Crystals of three elements and their minimum direct gap, effective hole mass and effective electron mass

For 13 crystals of three elements we calculated the minimum direct gap, effective hole mass and effective electron mass with MS2 in VASP, and the table collects those values. Just so it's clear, the relaxation of the structures was done earlier, with r2SCAN. You get the mean atomic mass straight from the formula, so it isn't a calculated result.

| crystal | structure | minimum direct gap (eV) | hole mass (mₑ) | electron mass (mₑ) | mean atomic mass (u) |
|---|---|---|---|---|---|
| BiSbO3 | R-3 | 2.640 | 1.290 | 0.762 | 75.7 |
| Ag3PS3 | R3c | 1.973 | 0.600 | 0.451 | 64.4 |
| YVS4 | I4_1/amd | 1.051 | 1.192 | 0.675 | 44.7 |
| ZrTiO4 | P2_12_12 | 3.118 | 1.612 | 4.299 | 33.8 |
| Al2BiSe4 | P4/nnc | 2.585 | 1.719 | 0.632 | 82.7 |
| In2BiSe4 | P4/nnc | 1.946 | 1.499 | 0.324 | 107.8 |
| Zr3Si3N8 | P31c | 2.450 | 1.132 | 1.615 | 33.6 |
| Zn4Te3Se | P-4m2 | 1.361 | 0.226 | 0.105 | 90.4 |
| ScSbO3 | R-3 | 3.090 | 2.067 | 0.740 | 42.9 |
| ZrSiO4 | P2_12_12 | 3.544 | 1.529 | 0.992 | 30.6 |
| Mg4Te3Se | P-4m2 | 2.767 | 0.534 | 0.252 | 69.9 |
| Y2Ge2O7 | C2/m | 4.385 | 2.589 | 0.438 | 39.6 |
| Lu2Si2O7 | Fd-3m | 5.604 | 1.330 | 1.180 | 47.1 |

Now compare mean atomic mass with effective electron mass: crystals with a higher mean atomic mass mostly have a smaller effective electron mass. Not every crystal fits, though. BiSbO3 has a mean atomic mass of 75.7 u against 39.6 u for Y2Ge2O7, but its effective electron mass, at 0.762 mₑ, is larger than the 0.438 mₑ of Y2Ge2O7.